# Minimum direct gap, mean nearest-neighbour distance and lattice parameter c in crystals of the CdI2 type

This table holds minimum direct gap, mean nearest-neighbour distance and lattice parameter c of 6 crystals of the CdI2 type. Each value is a vdW-DF-cx result from VASP 6.6.1.

```
crystal  minimum direct gap (eV)  mean nearest-neighbour distance (Å)   c (Å)
SiSe2                       1.11                               2.4757  6.0783
SnSe2                       0.84                               2.7294  6.0568
SiS2                        1.96                               2.3114  5.8053
ZrS2                        1.45                               2.5579  5.7815
SiO2                        6.47                               1.8025  4.6251
HfSe2                       1.35                               2.6648  6.1219
```

- As a rule, where the mean nearest-neighbour distance is larger, the minimum direct gap is smaller.
- ZrS2 and SiSe2 go against this. ZrS2 has the larger mean nearest-neighbour distance (2.5579 Å against 2.4757 Å), yet its minimum direct gap is larger: 1.45 eV against 1.11 eV.
- 2.7294 Å for SnSe2 is the largest mean nearest-neighbour distance listed. The smallest is 1.8025 Å, for SiO2.